A table of crystals with the spinel structure with their elastic constant C44 and mean nearest-neighbour distance

The table lists 16 crystals with the spinel structure with their elastic constant C44 and mean nearest-neighbour distance. All values were calculated with MACE-MPA-0 in MACE 0.3.16.

```
crystal,C44 (GPa),mean nearest-neighbour distance (Å)
In2CuO4,51,2.10
FeCo2S4,55,2.16
Ga2CuO4,69,2.00
HfZn2O4,60,2.03
TiCu2O4,53,1.93
ZnFe2Se4,36,2.42
Zr2AuSe4,18,2.62
Al2CuO4,94,1.94
Lu2CdS4,27,2.61
Ge2SiN4,254,1.86
CaMn2Se4,17,2.64
SiSn2N4,132,1.93
FeNi2Te4,36,2.49
CaY2Se4,16,2.85
CaNi2Se4,23,2.53
Mg2SiO4,121,1.80
```

Compare the mean nearest-neighbour distance with the elastic constant C44. In most cases the crystal whose mean nearest-neighbour distance is larger has the lower elastic constant C44. Ga2CuO4 is an exception. Its mean nearest-neighbour distance is larger than that of TiCu2O4 (2.00 Å against 1.93 Å). Yet its elastic constant C44 is higher: 69 GPa against 53 GPa.

The series Al2CuO4 94 GPa, Ga2CuO4 69 GPa, In2CuO4 51 GPa changes one element at a time, down a single group. The elastic constant C44 drops steadily along it. The elastic constant C44 ranges from 16 GPa for CaY2Se4 to 254 GPa for Ge2SiN4. For the 3 crystals that contain silicon, the elastic constant C44 averages 169 GPa. For all the others it averages 43 GPa.